Lattice parameter a, density and formation energy of crystals of space group P4_132: calculated values

In the table that follows, 12 crystals of space group P4_132 are listed together with their lattice parameter a, density and formation energy. These values were not measured but calculated, with PBEsol in VASP. No calculation was needed for the mean atomic mass, which was obtained from the formula of each crystal.

```
crystal  a (Å)  density (g/cm³)  mean atomic mass (u)  formation energy (eV/atom)
EuSi2     6.33              5.4                    69                       -0.50
Mg3Ru2    6.88              5.6                    55                       -0.09
V3In2N    6.88              8.1                    66                       -0.22
Zn3Ru2    6.54              9.4                    80                       -0.07
BaSi2     6.66              4.3                    64                       -0.43
NaSi2     6.37              2.0                    26                        0.11
Ca3Ru2    7.52              5.0                    64                        0.30
LaSi2     6.37              5.0                    65                       -0.52
V3Ga2N    6.53              7.3                    51                       -0.71
CaSi2     6.32              2.5                    32                       -0.38
V3Al2N    6.56              5.2                    37                       -0.70
SrSi2     6.50              3.5                    48                       -0.41
```

As a tendency, the mean atomic mass increased along with the density across the table. This did not hold for V3Ga2N and LaSi2. The density of V3Ga2N was higher (7.3 g/cm³ against 5.0 g/cm³), while its mean atomic mass was lower (51 u against 65 u). The lower density of LaSi2 came from the space its atoms occupied. Its volume per atom of 21.55 Å³ exceeded the 11.59 Å³ of V3Ga2N by enough to outweigh the heavier atoms of LaSi2, as density is the mean atomic mass divided by that volume.